Calculated with PBE in SIESTA, the minimum direct gaps of 11 crystals that contain oxygen are collected in the table below. The mean atomic mass is not a calculated result but follows from the formula.

| crystal | minimum direct gap (eV) | mean atomic mass (u) |
|---|---|---|
| La3ScO6 (P3m1) | 3.5 | 55.8 |
| Ta2NbSbO10 (Pm) | 1.5 | 52.6 |
| MgSn2O3 (Cmc2_1) | 1.8 | 51.6 |
| Ba2NbAlO6 (P4/mmm) | 0.8 | 49.1 |
| BaSrScNbO6 (P4/nmm) | 0.6 | 45.9 |
| BaCO3 (R3m) | 4.6 | 39.5 |
| Na3Cu5O4 (Cm) | 0.8 | 37.6 |
| LuScAl2O6 (I-42m) | 3.0 | 37.0 |
| NaNbO3 (Cmcm) | 1.7 | 32.8 |
| InNO4 (P3_221) | 1.8 | 32.1 |
| TiGeO4 (P-4m2) | 1.9 | 30.7 |

No clear link between the minimum direct gap and the mean atomic mass appears among these crystals. The largest minimum direct gap in the table belongs to BaCO3 (4.6 eV), the smallest to BaSrScNbO6 (0.6 eV).